## The bulk modulus and estimated Vickers hardness of crystals that contain aluminium

Here we turn to 14 crystals that contain aluminium, whose bulk modulus and estimated Vickers hardness were calculated with MACE-MPA-0. All calculations were made in MACE 0.3.16, and the table below sets out the results.

```
crystal             bulk modulus (GPa)  estimated Vickers hardness (GPa)
AlGa3P2N2 (Pm)                    85.5                                 7
Al2Ga4P3N3 (Cm)                   92.6                                 6
AlP (Pa-3)                        83.1                                 6
Al3GaIn4P8 (P3m1)                 78.3                                 5
GaAl3As4 (P3m1)                   80.3                                 5
AlIn2P2N (Pm)                     79.2                                 5
Al4InSbAs4 (Imm2)                 65.8                                 4
Al2SbAs (R3m)                     60.5                                 4
AlGa3InAs5 (C2)                   61.3                                 4
AlIn2As2P (Cm)                    66.4                                 4
GaAlSb2 (F-43m)                   51.6                                 4
AlSb (wurtzite)                   51.5                                 4
Al2Ga3InSb6 (P31m)                48.9                                 4
AlGaIn2Sb4 (Amm2)                 45.7                                 3
```

Crystals with a higher estimated Vickers hardness tend to have a higher bulk modulus as well, though the rule is not without exceptions. Compare AlGa3P2N2 with Al2Ga4P3N3. The estimated Vickers hardness is 7 GPa for AlGa3P2N2 and 6 GPa for Al2Ga4P3N3, so that of AlGa3P2N2 is higher. Even so, the bulk modulus of AlGa3P2N2, 85.5 GPa, is lower than that of Al2Ga4P3N3, 92.6 GPa. Of all the crystals in the table, Al2Ga4P3N3 has the highest bulk modulus, 92.6 GPa, and AlGaIn2Sb4 the lowest, 45.7 GPa. The 6 crystals that contain antimony have a mean bulk modulus of 54.0 GPa, the others one of 78.3 GPa. These calculations do not tell us whether every crystal listed can be made. Some of them have so far existed only on paper.